### Calculated values of volume per atom, formation energy, transverse speed of sound and elastic constant C33 across crystals that contain titanium

The table below lists the calculated volume per atom, formation energy, transverse speed of sound and elastic constant C33 of 12 crystals that contain titanium. All values were obtained with PET-OMAD-S in UPET.

| crystal | volume per atom (Å³) | formation energy (eV/atom) | transverse speed of sound (km/s) | C33 (GPa) |
|---|---|---|---|---|
| TiTaMo2 (P4/mmm) | 15.8 | -0.105 | 1.713 | 255.99 |
| Ti2Ta3Si2C3 (R3m) | 12.8 | -0.691 | 2.222 | 313.99 |
| Ti2GaCu (P4/mmm) | 14.4 | -0.293 | 2.559 | 162.90 |
| TiTa5C6 (P-3m1) | 10.8 | -0.754 | 3.483 | 447.47 |
| Ti6Ga2B (P-62m) | 14.9 | -0.466 | 3.602 | 167.39 |
| Ti5NbC3 (P31m) | 13.1 | -0.693 | 3.623 | 272.70 |
| HfTi2NbN4 (P-6m2) | 10.1 | -1.741 | 4.045 | 497.12 |
| TiTaNb2C4 (I-4m2) | 10.7 | -0.759 | 4.158 | 575.08 |
| Zr2TiN3 (I4/mmm) | 11.1 | -1.917 | 4.499 | 474.82 |
| Ti4MoN5 (R-3m) | 9.4 | -1.630 | 4.652 | 400.60 |
| Zr2Ti2CN3 (R3m) | 10.7 | -1.687 | 4.812 | 394.34 |
| Ti5NbAl2C4 (P3m1) | 12.5 | -0.814 | 4.896 | 272.30 |

The elastic constant C33 and the volume per atom largely run against each other, so a higher elastic constant C33 mostly comes with a smaller volume per atom. Compare TiTaNb2C4 with Ti4MoN5. The elastic constant C33 is higher for TiTaNb2C4 (575.08 GPa against 400.60 GPa), but the volume per atom of TiTaNb2C4 is larger (10.7 Å³ against 9.4 Å³).

Among these crystals, TiTaNb2C4 has the highest elastic constant C33 at 575.08 GPa, while Ti2GaCu has the lowest at 162.90 GPa. Averaged over the 4 crystals that contain nitrogen, the elastic constant C33 is 441.72 GPa, compared with 308.48 GPa for the remaining ones. Some of these crystals exist only on paper, and calculations of this kind cannot show whether all of them can be made.